## Mean nearest-neighbour distance, static permittivity and refractive index in crystals of space group R3m that contain chlorine, computed values

The table lists mean nearest-neighbour distance, static permittivity and refractive index for 8 crystals of space group R3m that contain chlorine, all calculated at the PBE level with VASP 6.6.1.

| crystal | mean nearest-neighbour distance (Å) | static relative permittivity | long-wavelength refractive index |
|---|---|---|---|
| Na3LiBrCl3 | 2.5505 | 4 | 1.49 |
| Na3LiBr3Cl | 2.5996 | 4 | 1.53 |
| RbClO3 | 1.8206 | 6 | 1.52 |
| KClO3 | 1.7855 | 6 | 1.52 |
| CsRbCl2O6 | 1.8399 | 6 | 1.52 |
| CsRbICl | 3.5458 | 6 | 1.60 |
| CsClO3 | 1.8690 | 6 | 1.54 |
| CsNaICl | 3.2471 | 8 | 1.67 |

The mean nearest-neighbour distance ranges from 1.7855 Å for KClO3 to 3.5458 Å for CsRbICl. Broadly, where the mean nearest-neighbour distance is larger, the refractive index is higher too. Na3LiBrCl3 and RbClO3 go against this: Na3LiBrCl3 has the larger mean nearest-neighbour distance (2.5505 Å against 1.8206 Å), yet its refractive index is lower, 1.49 against 1.52. In KClO3 1.7855 Å, RbClO3 1.8206 Å, CsClO3 1.8690 Å, only one element changes, moving down its group, and each step raises the mean nearest-neighbour distance.